## Calculated mean nearest-neighbour distance and surface energy of films that contain sulfur

Here are the calculated mean nearest-neighbour distance and surface energy of 8 films that contain sulfur. Method: PET-MAD-S 1.6, run in UPET.

| crystal | crystal structure | film | mean nearest-neighbour distance (Å) | surface energy (J/m²) |
|---|---|---|---|---|
| Ti2SeS(100) | Imm2 | 8.2 Å | 2.4840 | 1.402 |
| Al4P2S3(11-20) | P-6m2 | 7.5 Å | 2.2581 | 0.956 |
| SnS2(110) | I-42d | 13.6 Å | 2.3704 | 0.611 |
| PbS2(100) | I4/mcm | 9.1 Å | 2.3745 | 0.378 |
| CdHgS2(100) | Pmn2_1 | 4.2 Å | 2.4578 | 0.283 |
| CdHg2Te2S(11-20) | P3m1 | 4.5 Å | 2.6227 | 0.172 |
| Hg2SeS(11-20) | P3m1 | 8.7 Å | 2.5167 | 0.170 |
| Hg2TeS(11-20) | R3m | 8.8 Å | 2.5764 | 0.131 |

Of all crystals here, Ti2SeS(100) has the highest surface energy (1.402 J/m²) and Hg2TeS(11-20) the lowest surface energy (0.131 J/m²). Crystals with a larger mean nearest-neighbour distance mostly have a lower surface energy. The trend fails for Ti2SeS(100) and SnS2(110). Ti2SeS(100) has the larger mean nearest-neighbour distance of the two, 2.4840 Å against 2.3704 Å. Still, its surface energy is higher, at 1.402 J/m² against 0.611 J/m². The 4 crystals that contain mercury have a mean surface energy of 0.189 J/m². For the others, the mean is 0.837 J/m².